Calculated density of states near the Fermi level, work function and maximum atomic spin moment of films that contain cobalt

For 6 films that contain cobalt, the density of states near the Fermi level, work function and maximum atomic spin moment were computed with rSCAN using GPAW 26.7.0, and the results are given in the table. The calculations start from structures previously relaxed with PBEsol.

```
crystal       crystal structure                    film  DOS within 0.2 eV of the Fermi level (states/eV per atom)  work function (eV)  max. spin moment of an atom (μB)
BeCo(110)             CsCl type                  10.9 Å                                                       0.84               4.950                              1.43
FeCo3(001)                    –  8 Å, Fe at the surface                                                       0.77               5.306                              2.96
MnCo3(001)                    –  8 Å, Mn at the surface                                                       1.00               5.031                              3.48
Fe2CoPt(110)               Pmmm                   8.5 Å                                                       0.58               4.937                              3.18
Co3Cu(001)                    –  8 Å, Cu at the surface                                                       0.87               4.987                              1.95
MnGaCo2(110)            Heusler                   8.0 Å                                                       0.75               4.801                              3.47
```

Values of the maximum atomic spin moment extend from 3.48 μB in the case of MnCo3(001) to 1.43 μB in the case of BeCo(110). The maximum atomic spin moment and the work function of these crystals show no evident connection.